**Table of effective hole mass and formation energy for crystals that contain zinc**

This table holds calculated effective hole mass and formation energy for 10 crystals that contain zinc. I ran the calculations in GPAW 26.7.0 at the PBEsol level. The mean atomic mass in the table is not a calculated result. It follows from the formula.

```
crystal      structure  mean atomic mass (u)  hole mass (mₑ)  formation energy (eV/atom)
ZnTe            P6_422                  96.5            0.11                      -0.275
Zn5Te4Se           I-4                  91.6            0.19                      -0.449
Zn6AsP2Br3          P2                  64.1            0.29                      -0.378
Mg2Zn2TeSe3         Pm                  68.0            0.29                      -0.851
MnZnAl4Te8          C2                  89.2            0.31                      -0.325
Zn4SeS3             Pm                  54.6            0.37                      -0.779
Mg3ZnTe4            Cm                  81.1            0.42                      -0.700
ZnSnBr6            R-3                  82.9            0.50                      -0.797
MgZnSn2O6           R3                  42.3            2.01                      -1.888
Zn3In2GeO8          Cm                  44.7            3.05                      -1.581
```

The effective hole mass and the formation energy tend to move in opposite directions, with some exceptions. The tendency does not hold for Mg3ZnTe4 and Mg2Zn2TeSe3. The effective hole mass of Mg3ZnTe4 is larger (0.42 mₑ against 0.29 mₑ), but its formation energy (-0.700 eV/atom) is higher than that of Mg2Zn2TeSe3 (-0.851 eV/atom). Separating out the 5 crystals that contain tellurium gives a mean effective hole mass of 0.26 mₑ for them and 1.24 mₑ for the rest. No crystal here has an effective hole mass above that of Zn3In2GeO8 (3.05 mₑ) or below that of ZnTe (0.11 mₑ).